Crystals of space group R-3m and their Poisson's ratio and density

We use SIESTA 5.4.2 with LDA to calculate the Poisson's ratio and density of 10 crystals of space group R-3m. The table shows the results.

| crystal | Poisson's ratio | density (g/cm³) |
|---|---|---|
| In2S3 | 0.2618 | 5.116 |
| MgPbSe2 | 0.2725 | 6.702 |
| SrPbSe2 | 0.2670 | 6.540 |
| CaPbSe2 | 0.2616 | 6.339 |
| InAgO2 | 0.4015 | 7.367 |
| Sb2S3 | 0.2318 | 4.912 |
| YZn | 0.3295 | 5.601 |
| As | 0.2155 | 5.829 |
| LiAu3O2 | 0.4733 | 11.517 |
| InAgSe2 | 0.3468 | 7.372 |

The highest Poisson's ratio we find is that of LiAu3O2, 0.4733, and the lowest Poisson's ratio is that of As, 0.2155. Most crystals follow one pattern here: the higher the Poisson's ratio, the higher the density. Compared with As, In2S3 goes against the trend. It has a higher Poisson's ratio, 0.2618 instead of 0.2155, and still its density of 5.116 g/cm³ is lower than the 5.829 g/cm³ of As. YZn and SrPbSe2 also break the trend. The Poisson's ratio of YZn is higher (0.3295 versus 0.2670), yet YZn has a lower density, 5.601 g/cm³ against 6.540 g/cm³. Here only one element changes, each time to the one below it in the same group, and the Poisson's ratio goes up at some steps and down at others (MgPbSe2 0.2725, CaPbSe2 0.2616, SrPbSe2 0.2670).